Computed ionisation energy, band gap and electron affinity, sheets that contain sulfur

For each of 9 sheets that contain sulfur, the ionisation energy, band gap and electron affinity were calculated with PBEsol+D3 using GPAW and are given in the table below. Structures: relaxed in advance with PBE+D3(BJ), not with the method used for these values.

```
crystal	form	ionisation energy (eV)	band gap (eV)	electron affinity (eV)
SnS2	3 layers	6.55	1.375	5.173
SiS2	single layer	6.48	3.171	3.312
BiSbS3	single layer	6.07	1.136	4.935
Sb2S3	single layer	6.00	1.286	4.713
In2SeS	2 layers	5.98	1.070	4.909
SnSeS	5 layers	5.97	0.710	5.256
Ga3SeS2	2 layers	5.73	1.711	4.022
GaS	4 layers	5.71	1.624	4.087
GeS2	3 layers	5.62	1.114	4.505
```

The band gap is largest for SiS2, at 3.171 eV, and smallest for SnSeS, at 0.710 eV. Sorting by band gap shows a tendency: a larger band gap is usually paired with a smaller electron affinity. One exception is SnS2 against GeS2: SnS2 has the larger band gap (1.375 eV against 1.114 eV), yet its electron affinity is larger (5.173 eV against 4.505 eV).